Minimum direct gaps for a set of crystals that contain tungsten

Calculations with HSE06@PBE in GPAW have given us the minimum direct gaps of 9 crystals that contain tungsten, which are set out in the table below. Structural relaxation had already been carried out with PBE before these values were calculated. The column for mean atomic mass is derived from the formulas alone and required no calculation.

```
crystal    structure  minimum direct gap (eV)  mean atomic mass (u)
Li6WSiO8          Pm                      5.3                  23.8
WSiO5           I4mm                      3.5                  41.7
WMo2TeO12       I4mm                      2.7                  43.5
Na2WS4        spinel                      2.8                  51.2
Sr2ZnWO6       Fm-3m                      4.8                  52.0
WSnO5             Pm                      2.8                  54.6
WSnO5           I4mm                      4.0                  54.6
HfWO5           Pmm2                      3.2                  63.2
WPbO4         I4_1/a                      4.8                  75.8
```

We see no clear relation between the mean atomic mass and the minimum direct gap in this table.